**Crystals of space group C2/m and their calculated Young's modulus, formation energy and mean nearest-neighbour distance**

Calculated values of the Young's modulus, formation energy and mean nearest-neighbour distance for 12 crystals of space group C2/m are summarized below. The calculations used PET-OMat-S as implemented in UPET 0.3.1. Whether each of these crystals can actually be made is not shown by such calculations. Some of them are known only on paper.

```
crystal,Young's modulus (GPa),formation energy (eV/atom),mean nearest-neighbour distance (Å)
Re2W5,350.6,0.0705,2.7102
Zn2Cu5,106.5,-0.0517,2.5608
LiNiAgTe2,30.4,-0.0771,2.6756
MnCrB8,527.6,-0.2672,1.7940
VReSi4,393.8,-0.4439,2.5453
Pb2SeS,63.0,-0.5542,3.0354
HfGeN2,177.9,-0.6485,2.1561
Mg3Sn2PbSe6,70.9,-0.8162,2.8465
ScAl3Ga2N6,368.1,-0.9362,2.0487
HfNb3N4,406.9,-1.2475,2.2247
YSc2Al2N5,289.3,-1.4976,2.1409
Cs3LaLu2S6,58.4,-1.8385,2.9284
```

Within this table, the formation energy and the mean nearest-neighbour distance show no clear relation. Among these crystals, Re2W5 has the highest formation energy, 0.0705 eV/atom, and Cs3LaLu2S6 the lowest, -1.8385 eV/atom.